Table: density and shear modulus of crystals that contain cobalt

The 15 crystals that contain cobalt in the following table were each treated with MACE-MPA-0 in MACE, and the table shows the calculated density and shear modulus.

| crystal | density (g/cm³) | shear modulus (GPa) |
|---|---|---|
| Co5AgPd (P2_1/m) | 9.46 | 75.4 |
| Co5W2Mo (Cmmm) | 12.75 | 105.4 |
| Mg2Zn2CoO5 (Imm2) | 5.29 | 73.1 |
| TiVCo6N2 (Fm-3m) | 7.71 | 120.4 |
| CoNi4Pd8Pt3 (R3m) | 12.62 | 63.1 |
| HfCoNi2Si4 (Pm) | 7.35 | 55.4 |
| Co2PdPtGe4 (Pm) | 9.87 | 56.5 |
| Zr2Co3Ni (R-3m) | 8.34 | 57.5 |
| CoNi3Cu2Sn2 (Pm) | 9.37 | 50.9 |
| MnCoIrSi (F-43m) | 11.10 | 69.1 |
| FeCo2Ni4Pd (P-4m2) | 9.12 | 95.4 |
| Ti3Co2NiSi3 (Amm2) | 5.72 | 82.3 |
| CoPd6PtSi8 (Pm) | 8.06 | 64.4 |
| Co5Rh (Pmm2) | 9.48 | 96.7 |
| CoCuAg (P3m1) | 9.22 | 43.5 |

In this table there is no clear relation between the shear modulus and the density. Of the crystals in the table, TiVCo6N2 has the highest shear modulus (120.4 GPa) and CoCuAg the lowest shear modulus (43.5 GPa).